### Table of density, volume per atom and minimum direct gap for crystals that contain fluorine

Listed below are the calculated density, volume per atom and minimum direct gap of 10 crystals that contain fluorine. All values come from optB88-vdW calculations carried out in CP2K.

| crystal | density (g/cm³) | volume per atom (Å³) | minimum direct gap (eV) |
|---|---|---|---|
| Cs2PtI3F3 (Fmm2) | 5.09 | 32.6 | 0.456 |
| Sn2AsF (Pmn2_1) | 5.12 | 26.9 | 0.943 |
| BaBrF (P4/nmm) | 5.02 | 26.0 | 5.226 |
| CsHgF3 (cubic perovskite) | 6.47 | 20.0 | 2.572 |
| CsCaF3 (cubic perovskite) | 4.06 | 18.8 | 7.149 |
| CsCdF3 (cubic perovskite) | 5.41 | 18.6 | 4.324 |
| HgF2 (fluorite) | 8.89 | 14.9 | 0.913 |
| CdF2 (fluorite) | 6.14 | 13.6 | 3.472 |
| NaF (rock salt) | 2.80 | 12.5 | 6.360 |
| MgF2 (rutile) | 3.03 | 11.4 | 6.706 |

- In most cases, the crystals with a higher density are those with a smaller minimum direct gap.
- One exception concerns CsHgF3 and Cs2PtI3F3. The density is higher for CsHgF3 (6.47 g/cm³) than for Cs2PtI3F3 (5.09 g/cm³), while the minimum direct gap of CsHgF3, at 2.572 eV, is larger than that of Cs2PtI3F3, at 0.456 eV.
- For Sn2AsF and BaBrF, the density is nearly equal (5.12 g/cm³ and 5.02 g/cm³), while the minimum direct gap differs markedly (0.943 eV and 5.226 eV).
- Among these crystals, the minimum direct gap of CsCaF3 is the largest, at 7.149 eV. That of Cs2PtI3F3 is the smallest, at 0.456 eV.